**Calculated density and volume per atom of crystals of two elements**

For 11 crystals of two elements, we worked out the density and volume per atom. The method was PBE, and the program was VASP 6.6.1. The table shows the values. The mean atomic mass is fixed by the formula. The calculations do not change it.

| crystal | density (g/cm³) | mean atomic mass (u) | volume per atom (Å³) |
|---|---|---|---|
| CdBr (CsCl type) | 5.960 | 96 | 26.79 |
| Sb2Se5 (P-3m1) | 5.102 | 91 | 29.68 |
| Y2S (P6/mmm) | 4.794 | 70 | 24.23 |
| MoS (P2_13) | 6.960 | 64 | 15.27 |
| BeMo (CsCl type) | 7.244 | 52 | 12.03 |
| CaSc (P4/mmm) | 2.213 | 43 | 31.90 |
| ZrSi6 (P6/mmm) | 3.564 | 37 | 17.29 |
| Ti2B (rutile) | 3.998 | 36 | 14.75 |
| Na3Ti (Cu3Au type) | 1.713 | 29 | 28.32 |
| LiV (P4/mmm) | 3.408 | 29 | 14.10 |
| CaO (wurtzite) | 2.776 | 28 | 16.77 |

The highest density belongs to BeMo, with 7.244 g/cm³. The lowest density belongs to Na3Ti, with 1.713 g/cm³. There is a trend in the table. Crystals with a higher mean atomic mass tend to have a higher density. An exception is Sb2Se5. Its mean atomic mass is higher than that of BeMo, at 91 u against 52 u. Its density is lower, though, at 5.102 g/cm³ against 7.244 g/cm³. Sb2Se5 is less dense than BeMo even with heavier atoms. Its volume per atom is larger. It is 29.68 Å³ for Sb2Se5 and 12.03 Å³ for BeMo. CaSc and Ti2B are also an exception. CaSc has the higher mean atomic mass (43 u against 36 u), but its density is lower (2.213 g/cm³ against 3.998 g/cm³). Heavier atoms do not make CaSc denser than Ti2B. Its atoms take up more room, with 31.90 Å³ per atom against 14.75 Å³. So its density is lower.